For 10 crystals that contain magnesium, we calculated the formation energy and bulk modulus. The calculations used PBEsol and were carried out in VASP.

| crystal | formation energy (eV/atom) | bulk modulus (GPa) |
|---|---|---|
| MgCdGe2As4 (I-4) | -0.14 | 59.0 |
| Mg4Ag4Bi3Sb (P-43m) | -0.17 | 61.4 |
| Li2MgPb (Heusler) | -0.29 | 32.6 |
| MgCdTe2 (I-42d) | -0.60 | 38.8 |
| MgTe (rock salt) | -0.82 | 50.4 |
| KLiMgTe2 (I-4m2) | -1.01 | 20.0 |
| Mg3HgSe2S2 (Pmm2) | -1.02 | 53.2 |
| CaMgTe2 (P3m1) | -1.05 | 30.2 |
| Mg3CdSeS3 (Pmm2) | -1.18 | 56.1 |
| Mg4TiSiO8 (F-43m) | -2.93 | 170.7 |

For this set of crystals, the bulk modulus does not track the formation energy. At the top of the formation energy scale sits MgCdGe2As4, with -0.14 eV/atom. At the bottom sits Mg4TiSiO8, with -2.93 eV/atom.